## A table of density, band gap and volume per atom for crystals of space group P4mm that contain oxygen

We start with 17 crystals of space group P4mm that contain oxygen. Their density, band gap and volume per atom were calculated with rSCAN in VASP, and the table shows the results. The column with the mean atomic mass follows from the formula alone, not from the calculations.

```
crystal,mean atomic mass (u),density (g/cm³),band gap (eV),volume per atom (Å³)
LiNbO3,29.6,3.8,2.237,12.83
NaNbO3,32.8,4.3,2.057,12.76
Sr2ZrTiO6,41.0,5.2,2.954,13.20
BaSrTi2O6,41.7,5.6,2.191,12.38
Ba2SrTi3O9,43.3,5.7,2.178,12.57
FeSbO3,45.1,5.8,1.029,12.83
BaTiO3,46.6,5.9,2.163,13.03
ZrTiSn2O6,47.3,5.7,1.778,13.65
Ba2ZrTiO6,51.0,6.1,2.811,13.91
Ba2TiSnO6,53.7,6.6,2.997,13.50
RuSbO3,54.2,7.1,0.000,12.64
ZrTiPb2O6,64.9,7.9,2.711,13.65
ZrSnPb2O6,72.0,8.5,2.769,14.04
NbSnPb2O6,72.2,8.4,0.000,14.26
HfTiPb2O6,73.7,9.2,2.751,13.34
HfSnPb2O6,80.8,9.7,2.853,13.79
HfPbO3,86.7,10.2,2.687,14.10
```

As a rule, though not without exceptions, the crystals whose mean atomic mass is higher also have a larger volume per atom. Look at RuSbO3 and Sr2ZrTiO6 to see that the rule is not strict: RuSbO3 has a higher mean atomic mass (54.2 u against 41.0 u), but a smaller volume per atom (12.64 Å³ against 13.20 Å³). The volume per atom is largest for NbSnPb2O6 (14.26 Å³) and smallest for BaSrTi2O6 (12.38 Å³).